**A table of density of states near the Fermi level and net spin moment per atom for films with (110) faces**

Here we have 12 films with (110) faces, and for each one the table lists the density of states near the Fermi level and net spin moment per atom, all calculated with AM05 in SIESTA. One thing to keep in mind is that the structures were relaxed beforehand with a different method, PBEsol.

```json
[
  {"crystal": "Co2Ni(110)", "crystal structure": "I4/mmm", "film": "8.6 Å", "DOS within 0.2 eV of the Fermi level (states/eV per atom)": 1.323, "net moment per atom (μB)": 1.4},
  {"crystal": "FeCo2Ni3(110)", "crystal structure": "P4mm", "film": "6.9 Å", "DOS within 0.2 eV of the Fermi level (states/eV per atom)": 1.270, "net moment per atom (μB)": 1.4},
  {"crystal": "MnCo2Ni2Pt2W(110)", "crystal structure": "–", "film": "8 Å, W at the surface", "DOS within 0.2 eV of the Fermi level (states/eV per atom)": 1.231, "net moment per atom (μB)": 0.8},
  {"crystal": "Co5Pd(110)", "crystal structure": "P4/mmm", "film": "7.2 Å", "DOS within 0.2 eV of the Fermi level (states/eV per atom)": 1.227, "net moment per atom (μB)": 1.5},
  {"crystal": "MnCoNiPt(110)", "crystal structure": "–", "film": "8 Å, Mn at the surface", "DOS within 0.2 eV of the Fermi level (states/eV per atom)": 1.162, "net moment per atom (μB)": 1.6},
  {"crystal": "MnCo2Ni2CuPt2(110)", "crystal structure": "–", "film": "8 Å, Cu at the surface", "DOS within 0.2 eV of the Fermi level (states/eV per atom)": 1.151, "net moment per atom (μB)": 1.1},
  {"crystal": "MnFeCo2Ni2Pt2(110)", "crystal structure": "–", "film": "8 Å, Fe at the surface", "DOS within 0.2 eV of the Fermi level (states/eV per atom)": 1.062, "net moment per atom (μB)": 1.5},
  {"crystal": "FePt(110)", "crystal structure": "P4/mmm", "film": "5.7 Å", "DOS within 0.2 eV of the Fermi level (states/eV per atom)": 1.014, "net moment per atom (μB)": 1.8},
  {"crystal": "FeNi(110)", "crystal structure": "P4/mmm", "film": "5.2 Å", "DOS within 0.2 eV of the Fermi level (states/eV per atom)": 1.010, "net moment per atom (μB)": 1.7},
  {"crystal": "VAlFeCo(110)", "crystal structure": "F-43m", "film": "4.0 Å", "DOS within 0.2 eV of the Fermi level (states/eV per atom)": 0.872, "net moment per atom (μB)": 0.0},
  {"crystal": "CoGe(110)", "crystal structure": "CsCl type", "film": "10.2 Å", "DOS within 0.2 eV of the Fermi level (states/eV per atom)": 0.732, "net moment per atom (μB)": 0.2},
  {"crystal": "MnInNi2(110)", "crystal structure": "Heusler", "film": "8.4 Å", "DOS within 0.2 eV of the Fermi level (states/eV per atom)": 0.686, "net moment per atom (μB)": 1.1}
]
```

As for net spin moment per atom and density of states near the Fermi level, I can't see a clear link between them in these numbers. Averaging the density of states near the Fermi level over the 9 crystals that contain cobalt gives 1.114 states/eV per atom. Over the others it gives 0.903 states/eV per atom.